We calculated the bulk modulus, Debye temperature and elastic constant C33 of 13 crystals of three elements with PBEsol in the unnamed code. The results are collected in the table.

| crystal | structure | bulk modulus (GPa) | elastic Debye temperature (K) | C33 (GPa) |
|---|---|---|---|---|
| Nb4CN3 | P4/mmm | 330 | 679.2 | 724.51 |
| GaIn3N4 | R3m | 144 | 400.8 | 279.59 |
| MoSiC2 | R3m | 224 | 634.9 | 435.15 |
| Ta2Al5Pt | P4/mmm | 152 | 348.9 | 224.79 |
| ZrHfSn | P-62m | 121 | 285.0 | 148.89 |
| NbVMo | I4mm | 215 | 314.0 | 336.59 |
| Ti3GaC2 | P6_3/mmc | 173 | 715.0 | 313.41 |
| NaNbO3 | R3c | 116 | 493.6 | 199.27 |
| Si2GeSn | P31m | 71 | 371.2 | 158.65 |
| Ca2ZnO3 | P-3m1 | 133 | 469.5 | 230.65 |
| MgTaPt2 | P4/mmm | 179 | 327.9 | 248.07 |
| Sc2AlN3 | P4/mmm | 219 | 955.0 | 413.98 |
| Al2CuRu3 | P-3m1 | 227 | 488.8 | 447.27 |

The highest elastic constant C33 belongs to Nb4CN3 (724.51 GPa). The lowest belongs to ZrHfSn (148.89 GPa). As a tendency, the bulk modulus is higher for the crystals with a higher elastic constant C33. GaIn3N4 and Ta2Al5Pt run against this tendency. The elastic constant C33 is 279.59 GPa for GaIn3N4 and 224.79 GPa for Ta2Al5Pt, but the bulk modulus of GaIn3N4, 144 GPa, is lower than that of Ta2Al5Pt, 152 GPa.